We consider 6 films that contain titanium. Their ionisation energy and electron affinity were calculated at the SCAN level with VASP and are listed in the table. All structures used here were relaxed beforehand with PBE.

```
crystal         crystal structure                    film  ionisation energy (eV)  electron affinity (eV)
TiSnO4(110)                I4_1md                   9.5 Å                    8.19                    5.44
Ti2Ge3O10(001)                  –  7 Å, Ti at the surface                    5.76                    3.81
Rb2TiCl6(111)               Fm-3m                   5.9 Å                    7.14                    4.53
TiO2(001)                    Pbcn                   4.9 Å                    7.37                    4.50
TiSiO4(010)                  Cmmm                  15.9 Å                    7.89                    6.64
TiPtSi(110)          half-Heusler                  10.4 Å                    4.39                    4.19
```

- The values of the ionisation energy span a range between TiPtSi(110), at 4.39 eV, and TiSnO4(110), at 8.19 eV.
- The electron affinity and the ionisation energy broadly rise together: a larger electron affinity usually goes with a higher ionisation energy.
- Rb2TiCl6(111) runs against this trend. Its electron affinity is larger than that of TiO2(001) (4.53 eV against 4.50 eV), yet its ionisation energy is lower (7.14 eV against 7.37 eV).